Defect formation energy and maximum shift of a host atom for a set of point defects in crystals that contain tin: calculated values

Calculations with LDA in CP2K were carried out for 11 point defects in crystals that contain tin. The table gives the resulting defect formation energy and maximum shift of a host atom.

```
crystal    crystal structure                                                                          defect  defect formation energy (eV)  max. shift of a host atom (Å)
Ge2SnSe2S               P3m1                      Sn-on-Ge antisite (next to 3 S and 3 Se), cell of 24 atoms                         -0.22                           0.10
Sn2Te2SeS               P3m1                                      Te vacancy (site 2 of 2), cell of 23 atoms                          0.50                           0.07
ZrSnSe2S2                 Pm                             S vacancy (next to 1 Sn and 2 Zr), cell of 23 atoms                          1.77                           0.47
SiGeSn2O8               Cmm2                                                O interstitial, cell of 25 atoms                          2.48                           0.56
GeSnO2                P4/nmm                                      O vacancy (next to 4 Ge), cell of 31 atoms                          4.35                           0.06
SnSeS                 I4_1md                                               Se interstitial, cell of 25 atoms                          1.18                           0.99
Sn4Se3S5                P3m1                                       S vacancy (site 1 of 5), cell of 35 atoms                          1.63                           0.60
TiSnTe2S2               P3m1                                      S vacancy (next to 3 Ti), cell of 23 atoms                          3.63                           0.35
TiSnSe4                P-3m1                                             Sn-on-Ti antisite, cell of 24 atoms                          2.79                           0.13
SnTe                    R-3m  Sn-on-Te antisite, +0.75% biaxial strain in the (0001) plane, cell of 32 atoms                          1.80                           0.11
Sn2I3Br                 P3m1                                      Sn vacancy (next to 6 I), cell of 23 atoms                          2.19                           0.16
```

Sorting the crystals by maximum shift of a host atom does not bring out any consistent trend in the defect formation energy. No crystal in the table exceeds the maximum shift of a host atom of the Se interstitial in SnSeS, which is 0.99 Å, and none falls below that of the O vacancy in GeSnO2, which is 0.06 Å.

Only neutral defects are considered, and the energies refer to exchange of atoms with the pure elements.